Calculated data: change in volume per atom, maximum gap near the Fermi level and distance to the site's neighbours of 9 point defects in crystals that contain phosphorus. Method: r2SCAN. Program: VASP.

| crystal | crystal structure | defect | change in volume (%) | max. gap near the Fermi level (eV) | mean distance to neighbours (Å) |
|---|---|---|---|---|---|
| Al5As4P | R3m | In-doped, cell of 30 atoms | 1.44 | 1.66 | 2.60 |
| Al3In2As3P2 | R3m | Si-doped, cell of 30 atoms | 0.71 | 1.28 | 2.45 |
| GaInP2 | Cm | 12.5% Sn | 0.91 | 1.22 | 2.57 |
| K4ZnAsP | R3m | Ba-doped, cell of 28 atoms | 0.03 | 1.20 | 3.73 |
| CdHgPI | Pmm2 | 25% Al | -1.45 | 0.97 | 2.37 |
| Y2CdP2Br2 | R3m | 25% Se | -2.49 | 0.62 | 2.86 |
| GaIn3P4 | R3m | Pb-doped, cell of 32 atoms | 1.57 | 0.35 | 2.66 |
| Al2Ga2P3N | C2 | Ge-doped, cell of 32 atoms | 4.81 | 0.32 | 2.38 |
| Al3Sb2P | Imm2 | 16.7% Si | -1.22 | 0.23 | 2.52 |

The largest maximum gap near the Fermi level is that of In-doped Al5As4P, at 1.66 eV. The smallest maximum gap near the Fermi level is that of Al3Sb2P with 16.7% Si, at 0.23 eV. The distance to the site's neighbours does not follow the maximum gap near the Fermi level in any clear way in these data. The maximum gap near the Fermi level is almost equal for GaInP2 with 12.5% Sn (1.22 eV) and Ba-doped K4ZnAsP (1.20 eV). The distance to the site's neighbours is not: 2.57 Å against 3.73 Å.